Listed are 9 point defects in crystals that contain cadmium with their defect formation energy and gap between filled and empty levels, as calculated in GPAW with r2SCAN.

| crystal | crystal structure | defect | defect formation energy (eV) | gap between filled and empty levels (eV) |
|---|---|---|---|---|
| Mg2ZnCd2Te5 | Cm | Te vacancy (next to 1 Cd, 2 Mg and 1 Zn), cell of 29 atoms | 3.33 | 2.031 |
| In2CdSe4 | P-42m | In-on-Cd antisite, cell of 28 atoms | 0.91 | 0.000 |
| CdAs2 | I4_122 | Cd interstitial, cell of 25 atoms | 1.72 | 0.000 |
| BeCd3Se2S2 | P3m1 | S-on-Se antisite (next to 3 Be and 1 Cd), cell of 32 atoms | 0.01 | 1.322 |
| Mg2ZnCdTe4 | Cm | Cd-on-Zn antisite, cell of 32 atoms | -0.06 | 1.885 |
| MgZn4CdO6 | P3m1 | Mg-on-Zn antisite (site 4 of 4), cell of 36 atoms | -2.45 | 0.730 |
| CdSe2 | Pa-3 | Se-on-Cd antisite, cell of 24 atoms | 2.26 | 0.000 |
| Mg4CdSe5 | R3m | Cd-on-Mg antisite (site 3 of 4), cell of 30 atoms | 1.43 | 2.214 |
| ZnCdTe2 | P-4m2 | O interstitial, cell of 33 atoms | -0.44 | 1.430 |

Sorting by gap between filled and empty levels gave no clear order in defect formation energy. The energies listed are for neutral defects, where atoms were exchanged with the pure elements.